Crystals that contain hafnium: calculated mean nearest-neighbour distance and density of states near the Fermi level

Here we have 8 crystals that contain hafnium, and for each of them the mean nearest-neighbour distance and density of states near the Fermi level as calculated with PW91. The calculations were run in VASP.

| crystal | mean nearest-neighbour distance (Å) | DOS within 0.2 eV of the Fermi level (states/eV per atom) |
|---|---|---|
| Hf2InC (P6_3/mmc) | 2.4938 | 0.252 |
| HfTiN2 (P-6m2) | 2.1921 | 0.283 |
| HfTi3Si2Ge2 (Pm) | 2.5684 | 0.306 |
| HfRuSe4 (P4/mmm) | 2.7044 | 0.357 |
| Zr2HfTaN4 (P-6m2) | 2.2512 | 0.372 |
| SrHfCu2Sb4 (P4mm) | 2.8923 | 0.379 |
| Hf2CdAg (P4mm) | 2.9909 | 0.388 |
| HfCo (CsCl type) | 2.7314 | 1.021 |

Of all the crystals listed, Hf2CdAg has the largest mean nearest-neighbour distance (2.9909 Å) and HfTiN2 the smallest (2.1921 Å). There is a tendency here: where the density of states near the Fermi level is higher, the mean nearest-neighbour distance is mostly larger as well. One exception is Zr2HfTaN4 compared with HfTi3Si2Ge2. Although the density of states near the Fermi level of Zr2HfTaN4 is higher, at 0.372 states/eV per atom against 0.306 states/eV per atom, its mean nearest-neighbour distance of 2.2512 Å is smaller than the 2.5684 Å of HfTi3Si2Ge2. With densities of states near the Fermi level of 0.372 states/eV per atom and 0.379 states/eV per atom, Zr2HfTaN4 and SrHfCu2Sb4 are nearly level, whereas their mean nearest-neighbour distances of 2.2512 Å and 2.8923 Å are not.